## Point defects in crystals that contain oxygen compared by distance to the site's neighbours and change in volume per atom

Using UPET with PET-OMat-S, we computed the distance to the site's neighbours and change in volume per atom of 13 point defects in crystals that contain oxygen. The table summarizes the results.

```
crystal    crystal structure                      defect  mean distance to neighbours (Å)  change in volume (%)
SiGeO4                  P2_1   B-doped, cell of 24 atoms                            1.465                 -4.53
SrTiO3      cubic perovskite                    12.5% Gd                            2.152                  4.95
Mg5ZnO6                 C2/m                      10% Au                            2.297                  4.49
Na2HfZnO4               C2/m                      25% La                            2.368                  4.24
GdGa3O6                   Cm                     8.33% N                            1.948                  0.98
SiO2                  rutile                     6.25% N                            1.824                  0.75
SrSnO3                  Imma                     4.17% P                            2.395                  3.82
AlGaO3                   R32                    12.5% Co                            1.968                 -0.77
Na6PbO5                 I4mm                    5.56% Cd                            2.225                  1.63
ScAl2InO6                 R3  Co-doped, cell of 40 atoms                            1.972                  0.16
ZrO2                  P2_1/c                     12.5% N                            2.297                  2.01
ZnO              zinc blende                    12.5% Pb                            2.286                  8.26
Nb2O5                   C2/m  Zr-doped, cell of 28 atoms                            2.107                  0.63
```

The largest distance to the site's neighbours in the table belongs to SrSnO3 with 4.17% P (2.395 Å), the smallest to B-doped SiGeO4 (1.465 Å). Crystals with a larger change in volume per atom tend to have a larger distance to the site's neighbours as well. Despite a change in volume per atom of 8.26 %, larger than the 3.82 % of SrSnO3 with 4.17% P, ZnO with 12.5% Pb has a distance to the site's neighbours of 2.286 Å, which is smaller than the 2.395 Å of SrSnO3 with 4.17% P. Likewise, the distance to the site's neighbours of SrTiO3 with 12.5% Gd is smaller than that of ZrO2 with 12.5% N (2.152 Å against 2.297 Å), even though SrTiO3 with 12.5% Gd has the larger change in volume per atom, 4.95 % compared with 2.01 %. The 3 crystals that contain zinc have a mean distance to the site's neighbours of 2.317 Å, the others 2.035 Å.